## Calculated ionisation energy, band gap and electron affinity of films that contain nitrogen

Each of the 17 films that contain nitrogen below appears with its ionisation energy, band gap and electron affinity, computed with PBEsol in the unnamed plane-wave code.

```
crystal,crystal structure,film,ionisation energy (eV),band gap (eV),electron affinity (eV)
Ga2InN3(110),–,"10 Å, In at the surface",4.8,0.190,4.6
AlGa4P2N3(11-20),R3m,5.1 Å,5.2,0.870,4.3
AlGa3In2N6(10-10),P31m,4.9 Å,5.2,0.735,4.4
Ca2NCl(11-20),R-3m,7.2 Å,2.9,1.289,1.6
In6PN5(10-10),P31m,10.9 Å,5.0,0.420,4.6
Ga2AsN(11-20),P3m1,7.2 Å,5.0,0.749,4.2
Mg2SbN3(110),Cmc2_1,15.4 Å,5.5,1.201,4.3
Sc3AlN4(010),C2/m,7.7 Å,3.5,0.571,2.9
Hf2CN4(11-20),P-3m1,5.3 Å,4.9,1.538,3.3
In3P2N(11-20),P3m1,5.9 Å,5.1,0.578,4.5
AlB2PN2(100),Imm2,5.1 Å,5.2,0.647,4.6
Sc2GaN3(100),Cmc2_1,5.4 Å,3.2,1.022,2.1
ScAlGaN3(11-20),P3m1,6.4 Å,4.7,1.951,2.7
Si6P2N4O3(010),–,"8 Å, P at the surface",5.4,1.402,4.0
Sc4AlN5(010),Immm,8.9 Å,3.7,0.280,3.4
MgGeN2(11-20),P3m1,12.8 Å,4.7,0.685,4.0
Sc3InN4(11-20),R-3m,8.0 Å,3.8,0.483,3.3
```

The ionisation energy ranges from 2.9 eV for Ca2NCl(11-20) to 5.5 eV for Mg2SbN3(110). On the whole, the ionisation energy follows the electron affinity, with a larger electron affinity usually accompanied by a higher ionisation energy. One case against the tendency: Ga2InN3(110), with a larger electron affinity than Si6P2N4O3(010) (4.6 eV against 4.0 eV), has an ionisation energy of 4.8 eV, which is lower than the 5.4 eV of Si6P2N4O3(010). Taking only the 5 crystals that contain scandium, the mean ionisation energy comes to 3.8 eV. The remaining crystals give 4.9 eV.